Minimum direct gaps of crystals of three elements

Calculations with r2SCAN+rVV10 in VASP 6.6.1 were carried out for 7 crystals of three elements, and the resulting minimum direct gaps are tabulated below. Prior to these calculations, the structures had been relaxed with r2SCAN. Values of the mean atomic mass derive from the formula rather than from the calculations.

| crystal | structure | mean atomic mass (u) | minimum direct gap (eV) |
|---|---|---|---|
| Bi5Sb3Te12 | Pm | 147 | 0.855 |
| Bi5Sb3Se12 | Pm | 118 | 1.139 |
| Cd2TeSe | R3m | 108 | 0.589 |
| Ru4Si3Ge | R3 | 70 | 0.360 |
| Sr4P2O | I4/mmm | 61 | 1.601 |
| Ga3AsN2 | Cmc2_1 | 52 | 1.738 |
| MgTiO3 | Cm | 24 | 3.003 |

Where the mean atomic mass is higher, the minimum direct gap is usually smaller. An exception is Bi5Sb3Te12: its mean atomic mass is higher than that of Ru4Si3Ge (147 u against 70 u), yet its minimum direct gap is larger (0.855 eV against 0.360 eV). The minimum direct gap ranges from 0.360 eV for Ru4Si3Ge to 3.003 eV for MgTiO3.